# Crystals that contain sodium: calculated band gap and net spin moment per atom

Using VASP with SCAN, we obtained the band gap and net spin moment per atom of 6 crystals that contain sodium, listed below. We used structures previously relaxed at the PBE level.

| crystal | structure | band gap (eV) | net moment per atom (μB) |
|---|---|---|---|
| NaMn2HO5 | Cm | 0.000 | 0.700 |
| NaCoO2 | Pmmn | 0.486 | 0.500 |
| Na2Ti3Cl8 | R-3m | 0.000 | 0.462 |
| NaCrTeS4 | P2/m | 1.000 | 0.429 |
| Na2CuF4 | P2_1/c | 2.107 | 0.143 |
| NaFeO2 | C2/m | 0.939 | 0.000 |

The net spin moment per atom ranges from 0.000 μB for NaFeO2 to 0.700 μB for NaMn2HO5. As a general tendency, the band gap is smaller in crystals whose net spin moment per atom is larger. An exception appears for NaCoO2 and Na2Ti3Cl8, where NaCoO2 has the larger net spin moment per atom (0.500 μB against 0.462 μB) but a larger band gap (0.486 eV against 0.000 eV).